**Table of bulk modulus, elastic constant C44, volume per atom and Poisson's ratio for crystals of space group P3m1 that contain nitrogen**

Below are PET-OMat-S values of bulk modulus, elastic constant C44, volume per atom and Poisson's ratio for 11 crystals of space group P3m1 that contain nitrogen, all calculated with UPET.

| crystal | bulk modulus (GPa) | C44 (GPa) | volume per atom (Å³) | Poisson's ratio |
|---|---|---|---|---|
| CdGeSbN | 54.1 | 10.6 | 22.911 | 0.326 |
| Al5GaAs3N3 | 92.5 | 45.0 | 16.311 | 0.290 |
| Ta3MoN2 | 250.7 | 40.5 | 13.264 | 0.380 |
| ScGa2N3 | 148.8 | 45.7 | 12.747 | 0.300 |
| Hf2NbCN2 | 251.3 | 173.6 | 11.705 | 0.259 |
| ZrNb2MoN4 | 279.5 | 176.2 | 11.179 | 0.271 |
| CrRuN2 | 208.8 | 30.1 | 11.039 | 0.424 |
| NbMo2CN2 | 329.6 | 167.8 | 10.605 | 0.259 |
| Ta2Mo3CN4 | 342.1 | 163.3 | 10.556 | 0.270 |
| Ti2MoCN2 | 268.4 | 132.7 | 9.954 | 0.291 |
| TiVCN | 274.5 | 115.2 | 9.530 | 0.250 |

Values of bulk modulus range from 54.1 GPa for CdGeSbN to 342.1 GPa for Ta2Mo3CN4. Crystals with a higher bulk modulus tend to have a higher elastic constant C44 as well. The trend does not hold for Ta3MoN2 and ScGa2N3, among others: Ta3MoN2 has the higher bulk modulus of the two (250.7 GPa against 148.8 GPa) but a lower elastic constant C44 (40.5 GPa against 45.7 GPa). Grouping the crystals by whether they contain molybdenum gives a mean bulk modulus of 294.1 GPa for the 5 that do and 171.7 GPa for the others. For Ta3MoN2 and Hf2NbCN2, the bulk modulus is almost the same, 250.7 GPa and 251.3 GPa, whereas the elastic constant C44 is clearly different, 40.5 GPa and 173.6 GPa.